## Density and lattice parameter a for crystals with the fluorite structure that contain boron

Below are the density and lattice parameter a of 7 crystals with the fluorite structure that contain boron, as calculated using PBE in VASP. The mean atomic mass column comes from the formula alone and involves no calculation.

| crystal | density (g/cm³) | mean atomic mass (u) | a (Å) |
|---|---|---|---|
| HfB2 | 8.3 | 66.70 | 5.437 |
| GaB2 | 4.6 | 30.45 | 5.098 |
| ZrB2 | 4.5 | 37.61 | 5.482 |
| TiB2 | 3.5 | 23.16 | 5.095 |
| BP2 | 3.3 | 24.25 | 5.298 |
| SiB2 | 2.8 | 16.57 | 4.877 |
| MgB2 | 2.1 | 15.31 | 5.292 |

The data suggest that the mean atomic mass is generally higher for crystals with a larger lattice parameter a. This does not hold for every pair. MgB2 has the larger lattice parameter a (5.292 Å against 5.095 Å for TiB2), yet its mean atomic mass is lower: 15.31 u against 23.16 u. Going down the group, with only one element changing, the lattice parameter a does not move steadily in one direction: TiB2 5.095 Å, ZrB2 5.482 Å, HfB2 5.437 Å.